This entry holds the band gaps of 6 crystals of space group R3, as calculated with HSE06+D3(BJ)-ATM in the unnamed plane-wave code. Before these calculations, all structures were relaxed with PBEsol. The mean atomic mass needs no calculation, since it follows from the formula of each crystal.

| crystal | band gap (eV) | mean atomic mass (u) |
|---|---|---|
| LaSc2RuO6 | 0.00 | 42.6 |
| Ga3InO6 | 3.88 | 42.0 |
| KNaSb2O6 | 4.44 | 40.2 |
| ScGa2InO6 | 4.52 | 39.5 |
| Ti2ZnCdO6 | 4.77 | 37.0 |
| Sc3InO6 | 5.66 | 34.6 |

If the rows are sorted by band gap, the mean atomic masses come out in exactly reversed order, with no crystal out of place. The largest band gap in the table belongs to Sc3InO6 (5.66 eV), the smallest to LaSc2RuO6 (0.00 eV).